Below are 9 crystals of the CsCl type. For each, elastic constant C11, lattice parameter a and longitudinal speed of sound were calculated with PET-OMat-S, using UPET.

| crystal | C11 (GPa) | a (Å) | longitudinal speed of sound (km/s) |
|---|---|---|---|
| LaAl | 70.04 | 3.8022 | 4.228 |
| YAg | 96.31 | 3.6444 | 3.872 |
| YAu | 111.39 | 3.6037 | 3.394 |
| YCu | 110.91 | 3.4710 | 4.350 |
| LuRu | 205.86 | 3.3293 | 3.833 |
| HfRu | 384.14 | 3.2423 | 4.895 |
| FeSn | 242.48 | 3.1369 | 4.569 |
| AlPd | 183.58 | 3.0763 | 5.328 |
| ZnIr | 274.89 | 3.0346 | 4.550 |

The longitudinal speed of sound is highest for AlPd (5.328 km/s) and lowest for YAu (3.394 km/s). Sorted by longitudinal speed of sound, the crystals show a mostly falling lattice parameter a. A crystal with a higher longitudinal speed of sound usually has a smaller lattice parameter a. Compare LaAl and YAu. For LaAl, the longitudinal speed of sound is 4.228 km/s, for YAu it is 3.394 km/s. So the longitudinal speed of sound of LaAl is higher. But the lattice parameter a of LaAl, 3.8022 Å, is larger than that of YAu, 3.6037 Å. Going down the group, the longitudinal speed of sound falls steadily: YCu 4.350 km/s, YAg 3.872 km/s, YAu 3.394 km/s. Split the table by whether the crystals contain yttrium. The 3 that do have a mean longitudinal speed of sound of 3.872 km/s. The others have a mean of 4.567 km/s.